## The volume per atom and band gap of crystals that contain lead as calculated

Using VASP with r2SCAN, the volume per atom and band gap were calculated for 10 crystals that contain lead, and the table below presents them side by side. The mean atomic mass requires no calculation of the crystal at all, since it follows from the formula.

```
crystal,structure,volume per atom (Å³),mean atomic mass (u),band gap (eV)
Sr2ZrPbO6,I4/m,14.35,57.0,2.83
Ti2Pb2O5,P4/mmm,13.91,65.6,0.00
Ag5SnPbO6,P312,14.75,73.9,0.00
HfPbO3,Imma,13.80,86.7,2.67
Ge6SnPb,P3m1,26.55,95.2,0.00
Nb2Ge3Pb4C3,P3m1,22.32,105.7,0.00
Pb4SeS3,Pmmm,27.36,125.5,0.63
Cd2Pb3Te4Se,Cm,31.33,143.6,0.31
Pb8TeSe7,C2/m,30.12,146.1,0.62
Hg2PbTe2S,P3m1,35.20,149.3,0.20
```

Knowing the volume per atom of a crystal in this table tells us little about its band gap, since the two are not related in any evident way. Grouping the table in two, the 4 crystals that contain oxygen reach a mean band gap of 1.38 eV, and the other crystals one of 0.29 eV.